Minimum direct gaps for a set of crystals that contain barium

The table lists the minimum direct gaps of 10 crystals that contain barium, calculated with r2SCAN+rVV10 in VASP. Structural relaxation was done beforehand with r2SCAN, a different method from that of the calculations themselves. The mean atomic mass follows from the formula alone and does not come from the calculations.

```
crystal            structure  mean atomic mass (u)  minimum direct gap (eV)
BaO2                    Pa-3                    56                      3.0
Ba3ZrTi2O9              Pmm2                    50                      2.9
Ba2SrTi3O9                Pm                    43                      2.8
Ba2ZrTiO6             P4/mmm                    51                      2.7
BaTiO3      cubic perovskite                    47                      2.3
BaFe2S4                 I4/m                    54                      1.5
BaAg2SnS4               I222                    75                      1.3
BaBiO3                  C2/m                    79                      1.2
BaCu2S2               I4/mmm                    66                      0.7
BaAu2S2               I4/mmm                   119                      0.4
```

The minimum direct gap and the mean atomic mass broadly move in opposite directions: where the minimum direct gap is larger, the mean atomic mass is mostly lower. BaO2 and BaTiO3 go against this tendency. The minimum direct gap of BaO2 is larger (3.0 eV against 2.3 eV), while its mean atomic mass is higher: 56 u against 47 u. The largest minimum direct gap in the table belongs to BaO2 (3.0 eV), the smallest to BaAu2S2 (0.4 eV). On average, the minimum direct gap is 1.0 eV for the 4 crystals that contain sulfur and 2.5 eV for the rest.